The table lists the density of states near the Fermi level and Fermi velocity of 14 elemental crystals, calculated with r2SCAN in GPAW. We use crystal structures that PBE relaxed beforehand.

| crystal | structure | DOS within 0.2 eV of the Fermi level (states/eV per atom) | mean Fermi velocity (×10⁵ m/s) |
|---|---|---|---|
| Ti | bcc | 2.21 | 3.02 |
| Pd | fcc | 2.11 | 2.81 |
| Mn | bcc | 1.88 | 2.40 |
| Ir | fcc | 0.93 | 7.85 |
| Bi | fcc | 0.72 | 12.60 |
| Co | fcc | 0.67 | 5.39 |
| Bi | bcc | 0.65 | 13.73 |
| Te | Pm-3m | 0.54 | 16.09 |
| In | fcc | 0.44 | 14.89 |
| Al | P6_3/mmc | 0.38 | 13.58 |
| Si | I4_1/amd | 0.33 | 13.20 |
| Au | bcc | 0.28 | 14.55 |
| Au | fcc | 0.27 | 14.22 |
| Ag | P6_3/mmc | 0.27 | 14.32 |

The Fermi velocity and the density of states near the Fermi level tend to move in opposite directions: a higher Fermi velocity usually comes with a lower density of states near the Fermi level. Compare Te with Au (fcc): the Fermi velocity is 16.09 ×10⁵ m/s for Te and 14.22 ×10⁵ m/s for Au (fcc), while the density of states near the Fermi level is 0.54 states/eV per atom and 0.27 states/eV per atom. So the crystal with the higher Fermi velocity here has the higher density of states near the Fermi level.